Crystals that contain tantalum: Young's modulus, Grüneisen parameter and longitudinal speed of sound

The table below lists the Young's modulus, Grüneisen parameter and longitudinal speed of sound of 9 crystals that contain tantalum, calculated with PET-OMAD-S in UPET 0.3.1.

| crystal | structure | Young's modulus (GPa) | Grüneisen parameter at 300 K | longitudinal speed of sound (km/s) |
|---|---|---|---|---|
| TaN | WC type | 494.09 | 1.7 | 6.18 |
| TaNb2N3 | R32 | 477.25 | 1.7 | 7.26 |
| Hf3TaB8 | P6/mmm | 475.75 | 1.6 | 6.58 |
| TaMo2 | Fmmm | 210.65 | 1.5 | 5.11 |
| TaPdSi | Pnma | 205.26 | 2.4 | 5.07 |
| TaNbW2 | Pmmm | 180.66 | 1.7 | 4.40 |
| TaW | CsCl type | 163.33 | 2.0 | 4.12 |
| TaRuSb | half-Heusler | 157.77 | 1.2 | 4.80 |
| TaNb | CsCl type | 57.98 | 1.8 | 3.80 |

Crystals with a higher Young's modulus mostly have a higher longitudinal speed of sound as well. TaNb2N3 and TaN break the rule: TaN has a higher Young's modulus (494.09 GPa against 477.25 GPa) and still a lower longitudinal speed of sound (6.18 km/s against 7.26 km/s). Start with the extremes: the Young's modulus is highest for TaN, at 494.09 GPa, and lowest for TaNb, at 57.98 GPa.